**Crystals of space group Imm2 that contain oxygen, calculated mean nearest-neighbour distance and density**

The table lists the mean nearest-neighbour distance and density of 14 crystals of space group Imm2 that contain oxygen, calculated with rigid-ion Morse in LAMMPS.

| crystal | mean nearest-neighbour distance (Å) | density (g/cm³) |
|---|---|---|
| Mg2Zn2SiSnO8 | 1.8443 | 5.1 |
| CaSc2TiO6 | 1.9902 | 3.7 |
| Zn2NiO3 | 1.9648 | 5.6 |
| Zr2SiGeO8 | 1.8776 | 5.2 |
| MgSiO3 | 1.8152 | 3.6 |
| Mg2Co3O5 | 1.9837 | 4.2 |
| MnZn2O3 | 1.9788 | 5.2 |
| TiSi2SnO8 | 1.8436 | 4.9 |
| BaSc2TiO6 | 2.0082 | 4.8 |
| SrSc2TiO6 | 1.9993 | 4.3 |
| Si3Ge2O10 | 1.6297 | 1.8 |
| MgZn6O7 | 1.9643 | 5.3 |
| GeSnO4 | 1.9235 | 6.6 |
| ZrSiGe2O8 | 1.8763 | 5.4 |

The density is highest for GeSnO4 and lowest for Si3Ge2O10, at 6.6 g/cm³ and 1.8 g/cm³. In this table, the mean nearest-neighbour distance does not follow the density in any clear way. Crystals that contain tin (3 in the table) average 5.5 g/cm³ in density, the remaining ones 4.5 g/cm³. In the series CaSc2TiO6 3.7 g/cm³, SrSc2TiO6 4.3 g/cm³, BaSc2TiO6 4.8 g/cm³, one element moves down its group and the density rises at each step.

Calculations of this kind do not show whether all of these crystals can be made. Some exist only on paper.